Calculated maximum shift of a host atom and defect formation energy of point defects in crystals that contain oxygen

What follows is a table of 16 point defects in crystals that contain oxygen together with their maximum shift of a host atom and defect formation energy. The values are not measured but calculated, using r2SCAN as implemented in VASP 6.6.1.

\begin{tabular}{lrrrr}
\hline
crystal & crystal structure & defect & max. shift of a host atom (Å) & defect formation energy (eV) \\
\hline
ScAlO3 & R32 & Sc-on-Al antisite, cell of 40 atoms & 0.172 & -1.2 \\
MgCr2O4 & spinel & Mg-on-Cr antisite, cell of 28 atoms & 0.084 & -0.3 \\
IrO2 & P4\_2/mnm & H interstitial, cell of 25 atoms & 0.288 & 0.1 \\
ReO3 & ReO3 type & O vacancy, cell of 31 atoms & 0.080 & 2.1 \\
HfTiO4 & Pmc2\_1 & Cu interstitial, cell of 25 atoms & 0.351 & 2.3 \\
LiNbO2 & P6\_3/mmc & Nb vacancy, cell of 31 atoms & 0.111 & 3.9 \\
NaPd3O4 & Pm-3n & Pd-on-Na antisite, cell of 32 atoms & 0.090 & 4.6 \\
Si3SnO8 & Cmmm & O vacancy (next to 2 Si and 1 Sn), cell of 23 atoms & 0.504 & 5.1 \\
ScAl2BiO6 & R3 & Bi vacancy, cell of 39 atoms & 0.203 & 5.4 \\
MnWO4 & P2/c & O vacancy (next to 1 Mn and 2 W), cell of 23 atoms & 0.135 & 5.4 \\
LiHO & – & Li vacancy, sheet, cell of 23 atoms & 0.186 & 5.5 \\
BaZr2PbO6 & I4mm & Ba interstitial, cell of 31 atoms & 1.449 & 6.0 \\
TiSi2GeO8 & Immm & O vacancy (next to 2 Si and 1 Ti), cell of 35 atoms & 0.380 & 6.2 \\
Y2ScAlO6 & R-3 & Al vacancy, cell of 39 atoms & 0.547 & 13.2 \\
WO3 & Cmcm & W vacancy, cell of 31 atoms & 0.762 & 14.4 \\
Li2TaNbO6 & R3 & Nb vacancy, cell of 39 atoms & 0.664 & 18.4 \\
\hline
\end{tabular}

Among these crystals the maximum shift of a host atom is largest for the Ba interstitial in BaZr2PbO6, at 1.449 Å, and smallest for the O vacancy in ReO3, at 0.080 Å. A tendency can be seen between the two properties, in that a higher defect formation energy usually comes with a larger maximum shift of a host atom. A departure from this tendency is seen for the O vacancy in MnWO4 and the Cu interstitial in HfTiO4. Of the two, the O vacancy in MnWO4 has the higher defect formation energy, 5.4 eV compared with 2.3 eV, whereas its maximum shift of a host atom, 0.135 Å, is smaller than the 0.351 Å of the Cu interstitial in HfTiO4.

The energies of the defects, all of them neutral, are stated for atoms exchanged with the pure elements.